Maximum zone-centre phonon frequency without LO shift, band gap and volume per atom of crystals of space group P6_3/mmc

The table lists maximum zone-centre phonon frequency without LO shift, band gap and volume per atom for 9 crystals of space group P6_3/mmc, all calculated at the optB86b-vdW level with VASP.

| crystal | max. phonon at Γ, no LO shift (cm⁻¹) | band gap (eV) | volume per atom (Å³) |
|---|---|---|---|
| Na3Bi | 183.32 | 0.0 | 30.6 |
| Na3As | 215.31 | 0.2 | 24.8 |
| LaZnSi | 325.09 | 0.0 | 22.2 |
| WSe2 | 300.72 | 1.0 | 20.6 |
| MoSe2 | 344.80 | 0.8 | 20.5 |
| Si | 501.69 | 0.5 | 20.3 |
| WS2 | 433.17 | 1.0 | 18.0 |
| MoS2 | 462.22 | 0.9 | 17.9 |
| TaC | 703.28 | 0.0 | 13.1 |

The maximum zone-centre phonon frequency without LO shift mostly runs against the volume per atom here, with some exceptions. Not every pair fits. LaZnSi has 22.2 Å³ for the volume per atom and WSe2 has 20.6 Å³, but the maximum zone-centre phonon frequency without LO shift of LaZnSi (325.09 cm⁻¹) is higher than that of WSe2 (300.72 cm⁻¹).